Each row is one of 11 crystals of space group Pm-3m. The columns hold mean nearest-neighbour distance and shear modulus. The values come from PBEsol calculations run in VASP 6.6.1.

```
crystal,mean nearest-neighbour distance (Å),shear modulus (GPa)
Ag4Br3Cl,2.81,9.9
Cs4Cl3F,3.37,7.2
Ca3AsF3,2.66,32.6
Y4SeS3,2.76,43.5
CaSn3Se4,2.97,29.5
Rb4ClF3,2.98,11.8
Li4HCl3,2.46,25.3
Cs3NaF4,2.90,12.1
Yb3SnO,2.52,60.6
Mg3PCl3,2.59,37.6
Cd4Te3Se,2.96,24.0
```

The shear modulus ranges from 7.2 GPa for Cs4Cl3F to 60.6 GPa for Yb3SnO. The mean nearest-neighbour distances mostly run against the shear moduli. A crystal with a higher shear modulus usually has a smaller mean nearest-neighbour distance. Compare Y4SeS3 with Li4HCl3. The shear modulus of Y4SeS3, 43.5 GPa, is higher than the 25.3 GPa of Li4HCl3. The mean nearest-neighbour distance of Y4SeS3, 2.76 Å, is larger than the 2.46 Å of Li4HCl3. This goes against the tendency. The tendency also fails for CaSn3Se4 and Ag4Br3Cl. CaSn3Se4 has the higher shear modulus of the two, with 29.5 GPa compared to 9.9 GPa. Its mean nearest-neighbour distance of 2.97 Å is nevertheless larger than the 2.81 Å of Ag4Br3Cl. The mean shear modulus is 15.9 GPa for the 4 crystals that contain fluorine. For the remaining crystals it is 32.9 GPa.